## Crystals of space group P4/mmm: transverse speed of sound, mean nearest-neighbour distance and elastic constant C12

For 8 crystals of space group P4/mmm, the transverse speed of sound, mean nearest-neighbour distance and elastic constant C12 were calculated at the PET-OMat-S level using UPET 0.3.1. The results are collected in the following table.

```json
[
  {"crystal": "Zr2NiPt", "transverse speed of sound (km/s)": 1.210, "mean nearest-neighbour distance (Å)": 2.824, "C12 (GPa)": 138.22},
  {"crystal": "Ag2PtIr", "transverse speed of sound (km/s)": 1.634, "mean nearest-neighbour distance (Å)": 2.741, "C12 (GPa)": 118.51},
  {"crystal": "MnFeW2", "transverse speed of sound (km/s)": 1.964, "mean nearest-neighbour distance (Å)": 2.600, "C12 (GPa)": 203.06},
  {"crystal": "Ta2MnFe", "transverse speed of sound (km/s)": 2.501, "mean nearest-neighbour distance (Å)": 2.649, "C12 (GPa)": 146.08},
  {"crystal": "Ga2RhRu", "transverse speed of sound (km/s)": 2.856, "mean nearest-neighbour distance (Å)": 2.624, "C12 (GPa)": 136.82},
  {"crystal": "NbGa2Ni9", "transverse speed of sound (km/s)": 3.160, "mean nearest-neighbour distance (Å)": 2.526, "C12 (GPa)": 146.24},
  {"crystal": "Al4Ni3Ru", "transverse speed of sound (km/s)": 3.718, "mean nearest-neighbour distance (Å)": 2.519, "C12 (GPa)": 117.59},
  {"crystal": "ZrWC2", "transverse speed of sound (km/s)": 3.978, "mean nearest-neighbour distance (Å)": 2.245, "C12 (GPa)": 221.97}
]
```

Of all entries, Zr2NiPt has the largest mean nearest-neighbour distance (2.824 Å) and ZrWC2 the smallest (2.245 Å). Crystals with a higher transverse speed of sound tend to have a smaller mean nearest-neighbour distance. An exception: Ta2MnFe has a higher transverse speed of sound than MnFeW2 (2.501 km/s and 1.964 km/s), but the mean nearest-neighbour distance of Ta2MnFe, 2.649 Å, is larger than that of MnFeW2, 2.600 Å.